# Maximum atomic spin moments for a set of crystals that contain oxygen

For 12 crystals that contain oxygen, the maximum atomic spin moments below were calculated with r2SCAN in VASP. Before these calculations, the crystal structures were relaxed with PBE+U. The formula alone fixes the mean atomic mass, so it is not a result of the calculations.

| crystal | structure | max. spin moment of an atom (μB) | mean atomic mass (u) |
|---|---|---|---|
| LiHfNiO4 | Cmcm | 1.03 | 44.0 |
| Ni2Sn2O7 | Fd-3m | 1.11 | 42.4 |
| NiIrO4 | Cmmm | 1.51 | 52.5 |
| Sr2LuV2O7 | I4mm | 1.66 | 47.0 |
| LiCo2Rh3O8 | R3m | 2.65 | 40.1 |
| CrNi3Ag4O8 | R-3m | 2.73 | 49.2 |
| CaLaCr3O7 | P2_1 | 2.82 | 37.2 |
| BaMn3Co4O12 | Im-3 | 3.81 | 36.5 |
| CaMnCO4 | Ccc2 | 4.35 | 24.4 |
| ScMn2O4 | Imma | 4.44 | 31.3 |
| Ti2MnO5 | Cmcm | 4.46 | 28.8 |
| NbMnO3 | R3c | 4.46 | 39.2 |

Where the maximum atomic spin moment is larger, the mean atomic mass tends to be lower. CrNi3Ag4O8 and Ni2Sn2O7 go against it. Although the maximum atomic spin moment of CrNi3Ag4O8 (2.73 μB) is larger than that of Ni2Sn2O7 (1.11 μB), its mean atomic mass (49.2 u) is higher than the 42.4 u of Ni2Sn2O7. Likewise, NbMnO3 has a larger maximum atomic spin moment than CaMnCO4, 4.46 μB compared with 4.35 μB, and still its mean atomic mass is higher, 39.2 u compared with 24.4 u. Those that contain manganese, 5 in all, average 4.30 μB in maximum atomic spin moment. The remaining crystals average 1.93 μB.

Calculations of this kind do not show whether all of these crystals can be made, and some exist only on paper.